Computed density and mean nearest-neighbour distance of crystals that contain tin

For 12 crystals that contain tin, the table gives the density and mean nearest-neighbour distance as calculated with PBE. The calculations were run in CP2K.

| crystal | density (g/cm³) | mean nearest-neighbour distance (Å) |
|---|---|---|
| KSn (Cmcm) | 3.10 | 3.33 |
| Si3SnO8 (Pmmm) | 4.96 | 1.82 |
| Si6Ge9Sn (P3m1) | 4.21 | 2.45 |
| ZrSnTe4 (P-4m2) | 6.04 | 2.98 |
| Si5Sn (P3m1) | 3.14 | 2.40 |
| Si3GeSn (R3m) | 3.80 | 2.44 |
| Si3GeSn3Pb2C3 (Cm) | 5.98 | 2.19 |
| Si2SnC (R3m) | 4.19 | 2.10 |
| SiSn (P3m1) | 4.35 | 2.55 |
| Zn2SnPCl3 (P4/mmm) | 4.01 | 2.68 |
| Ti2Fe4SnC (P4/mmm) | 7.76 | 2.46 |
| CuPd3Sn2 (Immm) | 9.56 | 2.72 |

In this table, the mean nearest-neighbour distance and the density are not related in any clear way. Si3GeSn and Ti2Fe4SnC are a useful pair here: almost the same mean nearest-neighbour distance (2.44 Å versus 2.46 Å), but a clearly different density (3.80 g/cm³ versus 7.76 g/cm³). KSn has the largest mean nearest-neighbour distance in the table, 3.33 Å, and Si3SnO8 the smallest, 1.82 Å.